## Density, minimum direct gap and mean nearest-neighbour distance of crystals of space group P-43m

So what's in the table: 8 crystals of space group P-43m, with density, minimum direct gap and mean nearest-neighbour distance for each, worked out using LDA in VASP 6.6.1.

| crystal | density (g/cm³) | minimum direct gap (eV) | mean nearest-neighbour distance (Å) |
|---|---|---|---|
| Si3Ge4Sn | 4.57 | 0.22 | 2.42 |
| Cd3HgTe4 | 6.55 | 0.23 | 2.78 |
| AlIn3As4 | 5.34 | 0.24 | 2.52 |
| TiSi3Ge4 | 4.03 | 0.51 | 2.41 |
| Ga3AlAs4 | 5.01 | 0.81 | 2.43 |
| AlB3As4 | 4.78 | 0.84 | 2.14 |
| Mg3ZnTe4 | 4.33 | 1.86 | 2.68 |
| SiC7 | 3.47 | 2.82 | 1.62 |

In most cases, a crystal with a higher density also has a larger mean nearest-neighbour distance. One exception is Ga3AlAs4 against Mg3ZnTe4: Ga3AlAs4 has the higher density (5.01 g/cm³ versus 4.33 g/cm³), but its mean nearest-neighbour distance is smaller, 2.43 Å versus 2.68 Å. Averaged over the 3 crystals that contain silicon, density comes to 4.02 g/cm³. For all the others it's 5.20 g/cm³.